The minimum direct gap, density and mean nearest-neighbour distance of crystals that contain arsenic

This table covers 7 crystals that contain arsenic. Their minimum direct gap, density and mean nearest-neighbour distance were obtained from calculations with AM05 in SIESTA 5.4.2.

```
crystal,structure,minimum direct gap (eV),density (g/cm³),mean nearest-neighbour distance (Å)
Al3As2P,P3m1,2.179,3.23,2.4243
Al5AsP4,R3m,2.298,2.61,2.3872
Li6AsP,P-6m2,1.933,1.98,2.5099
AlGa5As6,P3m1,0.569,4.93,2.4657
GaAl3As4,Cm,1.389,4.01,2.4719
KMgAs,P4/nmm,1.285,2.85,2.9741
AlGaIn2As4,P-42m,0.247,5.00,2.5307
```

In most pairs of crystals, the one whose density is higher has the smaller minimum direct gap. One departure from the trend concerns Al3As2P and Li6AsP. The density is 3.23 g/cm³ for Al3As2P and 1.98 g/cm³ for Li6AsP, while the minimum direct gap is 2.179 eV and 1.933 eV respectively, so the minimum direct gap of Al3As2P is larger. The density is highest for AlGaIn2As4, with 5.00 g/cm³, and lowest for Li6AsP, with 1.98 g/cm³. The mean density is 4.65 g/cm³ for the 3 crystals that contain gallium and 2.67 g/cm³ for all other crystals in the table.